Here are 10 crystals of space group R-3c with their band gap, formation energy and mean nearest-neighbour distance, calculated with PBE using SIESTA. Unlike the other columns, the mean atomic mass is simply worked out from the formula.

```json
[
  {"crystal": "NiAu2Sn3", "band gap (eV)": 0.000, "mean atomic mass (u)": 134.79, "formation energy (eV/atom)": -0.069, "mean nearest-neighbour distance (Å)": 2.7509},
  {"crystal": "Zr3N", "band gap (eV)": 0.000, "mean atomic mass (u)": 71.92, "formation energy (eV/atom)": -1.031, "mean nearest-neighbour distance (Å)": 2.2732},
  {"crystal": "Sr4PtO6", "band gap (eV)": 2.083, "mean atomic mass (u)": 58.32, "formation energy (eV/atom)": -2.406, "mean nearest-neighbour distance (Å)": 2.2729},
  {"crystal": "Zr3N2", "band gap (eV)": 0.000, "mean atomic mass (u)": 60.34, "formation energy (eV/atom)": -1.605, "mean nearest-neighbour distance (Å)": 2.2714},
  {"crystal": "Sc2O3", "band gap (eV)": 4.133, "mean atomic mass (u)": 27.58, "formation energy (eV/atom)": -3.615, "mean nearest-neighbour distance (Å)": 2.0747},
  {"crystal": "Ti2O3", "band gap (eV)": 0.000, "mean atomic mass (u)": 28.75, "formation energy (eV/atom)": -2.958, "mean nearest-neighbour distance (Å)": 2.0190},
  {"crystal": "YAlO3", "band gap (eV)": 5.041, "mean atomic mass (u)": 32.78, "formation energy (eV/atom)": -3.326, "mean nearest-neighbour distance (Å)": 1.9796},
  {"crystal": "CuBiO3", "band gap (eV)": 0.000, "mean atomic mass (u)": 64.10, "formation energy (eV/atom)": -0.639, "mean nearest-neighbour distance (Å)": 1.9740},
  {"crystal": "CaCO3", "band gap (eV)": 4.983, "mean atomic mass (u)": 20.02, "formation energy (eV/atom)": -2.392, "mean nearest-neighbour distance (Å)": 1.5210},
  {"crystal": "LiNO3", "band gap (eV)": 2.844, "mean atomic mass (u)": 13.79, "formation energy (eV/atom)": -1.044, "mean nearest-neighbour distance (Å)": 1.4581}
]
```

- On average, the band gap is 2.726 eV for the 7 crystals that contain oxygen and 0.000 eV for the others.
- On the whole, the mean atomic mass falls as the band gap rises in this table.
- Against this, YAlO3 has a larger band gap than LiNO3 (5.041 eV against 2.844 eV), while its mean atomic mass is higher: 32.78 u against 13.79 u.